For 13 films with (100) faces, the density of states near the Fermi level and work function were calculated with r2SCAN using VASP, and the results are collected in the following table.

| crystal | crystal structure | film | DOS within 0.2 eV of the Fermi level (states/eV per atom) | work function (eV) |
|---|---|---|---|---|
| Ba2CuO3(100) | Immm | 7.5 Å | 0.24 | 1.9 |
| VO2(100) | Pnma | 18.5 Å | 0.29 | 6.0 |
| Al6CuRu2(100) | C2/m | 16.7 Å | 0.31 | 4.0 |
| NiPdSiGe(100) | Pmn2_1 | 8.3 Å | 0.41 | 4.7 |
| NiCu5(100) | C2/m | 8.2 Å | 0.43 | 4.9 |
| TaMoO4(100) | Cmmm | 10.4 Å | 0.45 | 4.2 |
| NbWSi2Ge2(100) | C2/m | 12.2 Å | 0.50 | 4.3 |
| ZrIr2MoSi2(100) | Pmn2_1 | 5.7 Å | 0.66 | 4.5 |
| Ti2MoGe2(100) | P4/mbm | 13.2 Å | 0.68 | 4.3 |
| TiCoSiGe(100) | Pmn2_1 | 7.6 Å | 0.68 | 4.5 |
| RhW(100) | Pmma | 13.2 Å | 0.71 | 4.8 |
| TaW(100) | Cmmm | 8.0 Å | 0.99 | 4.0 |
| TaWMo(100) | Fmm2 | 4.8 Å | 1.26 | 4.0 |

Among these crystals, the highest density of states near the Fermi level belongs to TaWMo(100) (1.26 states/eV per atom) and the lowest density of states near the Fermi level to Ba2CuO3(100) (0.24 states/eV per atom). Within this set, the density of states near the Fermi level and the work function do not follow each other in any clear way. Averaged over the 3 crystals that contain tantalum, the density of states near the Fermi level is 0.90 states/eV per atom. For the remaining crystals the mean is 0.49 states/eV per atom.